# Calculated effective hole mass, band gap and effective electron mass for crystals of space group P6_3mc that contain selenium

Calculated with rev-vdW-DF2 in VASP, the effective hole mass, band gap and effective electron mass of 9 crystals of space group P6_3mc that contain selenium are listed here.

```
crystal   hole mass (mₑ)  band gap (eV)  electron mass (mₑ)
Ga4TeSe3             0.1          0.364                0.08
Ga2TeSe              0.2          0.320                0.09
GaSe                 0.2          0.672                0.10
ZnPbSeS              0.5          0.575                0.29
SnSeS                0.8          0.548                0.31
MgPbSeS              0.7          1.302                0.38
Al2TeSe              0.3          0.907                0.43
WTeSe                1.0          0.782                0.46
MoTeSe               1.2          0.645                0.54
```

As a rule, though not in every case, the crystals with a larger effective electron mass also have a larger effective hole mass. The tendency fails for Al2TeSe and SnSeS: effective electron mass 0.43 mₑ against 0.31 mₑ, effective hole mass 0.3 mₑ against 0.8 mₑ. The crystal with the larger effective electron mass, Al2TeSe, has the smaller effective hole mass. The largest effective hole mass is that of MoTeSe, at 1.2 mₑ, and the smallest is that of Ga4TeSe3, at 0.1 mₑ.